### Crystals that contain arsenic: degree of spin polarisation near the Fermi level and density of states near the Fermi level

We calculate the degree of spin polarisation near the Fermi level and density of states near the Fermi level of 10 crystals that contain arsenic with PBE in SIESTA and collect the values in the table below. Unlike the other columns, the mean atomic mass follows directly from the formula.

```
crystal	degree of spin polarisation (%)	DOS within 0.2 eV of the Fermi level (states/eV per atom)	mean atomic mass (u)
CrAs (Pnma)	10.8	0.41	63.5
LiMnAs (P4/nmm)	0.4	0.52	45.6
Fe6SnAs (P-6m2)	18.2	0.58	66.1
La2AlCo2As (P4mm)	18.4	0.65	82.9
SrCo2As2 (I4/mmm)	25.1	0.66	71.1
Fe3Co3AsP2 (Pm)	73.7	0.67	53.5
Fe3Rh3AsP2 (Pm)	77.4	0.69	68.1
BaMn2As2 (I4/mmm)	20.3	0.70	79.4
BaNi2AsP (P4mm)	46.2	0.77	72.1
Y2AlCo2As (P4mm)	29.1	0.86	66.3
```

In most pairs of crystals, the one with the higher degree of spin polarisation near the Fermi level also has the higher density of states near the Fermi level. Fe3Rh3AsP2 and Y2AlCo2As go against this tendency: Fe3Rh3AsP2 has the higher degree of spin polarisation near the Fermi level (77.4 % against 29.1 %), yet its density of states near the Fermi level is lower (0.69 states/eV per atom against 0.86 states/eV per atom). The degree of spin polarisation near the Fermi level ranges from 0.4 % for LiMnAs to 77.4 % for Fe3Rh3AsP2. The 3 crystals that contain phosphorus have a mean degree of spin polarisation near the Fermi level of 65.8 %, the others one of 17.5 %.